## Sheets that contain sulfur: layer spacing and mean nearest-neighbour distance

The table below lists the layer spacing and mean nearest-neighbour distance of 11 sheets that contain sulfur, calculated with rev-vdW-DF2 in VASP 6.6.1.

| crystal | form | layer spacing (Å) | mean nearest-neighbour distance (Å) |
|---|---|---|---|
| Ge4Se3S | 2 layers | 5.47 | 2.52 |
| SnSb2Te2S2 | 2 layers | 13.19 | 2.89 |
| GeSb2S4 | parallel, S over a deeper S | 12.71 | 2.66 |
| MnPS3 | 2 layers | 6.43 | 2.15 |
| ZrTi2SnS8 | 2 layers | 5.79 | 2.43 |
| InS | 3 layers | 8.16 | 2.54 |
| CuSnS2 | 2 layers | 4.01 | 2.42 |
| In4TeSeS2 | 2 layers | 8.52 | 2.61 |
| ZrHfTe2S2 | 3 layers | 6.46 | 2.66 |
| Nb2PdSe3S3 | 2 layers | 6.02 | 2.45 |
| SnSeS | 2 layers | 5.99 | 2.65 |

Of all entries, SnSb2Te2S2 has the largest mean nearest-neighbour distance (2.89 Å) and MnPS3 the smallest (2.15 Å). As a rule, though not without exception, a crystal with a larger mean nearest-neighbour distance also has a larger layer spacing. Compare Ge4Se3S and MnPS3: the mean nearest-neighbour distance is 2.52 Å for Ge4Se3S and 2.15 Å for MnPS3, so Ge4Se3S has the larger mean nearest-neighbour distance. Its layer spacing, however, is smaller: 5.47 Å against 6.43 Å. Another counterexample follows from the values for ZrHfTe2S2 and In4TeSeS2. The mean nearest-neighbour distance is 2.66 Å for ZrHfTe2S2 and 2.61 Å for In4TeSeS2, and the layer spacing is 6.46 Å for ZrHfTe2S2 and 8.52 Å for In4TeSeS2, so ZrHfTe2S2 has the larger mean nearest-neighbour distance but its layer spacing is smaller. Although the mean nearest-neighbour distance of GeSb2S4 (2.66 Å) nearly equals that of SnSeS (2.65 Å), the layer spacing differs clearly, 12.71 Å for GeSb2S4 and 5.99 Å for SnSeS.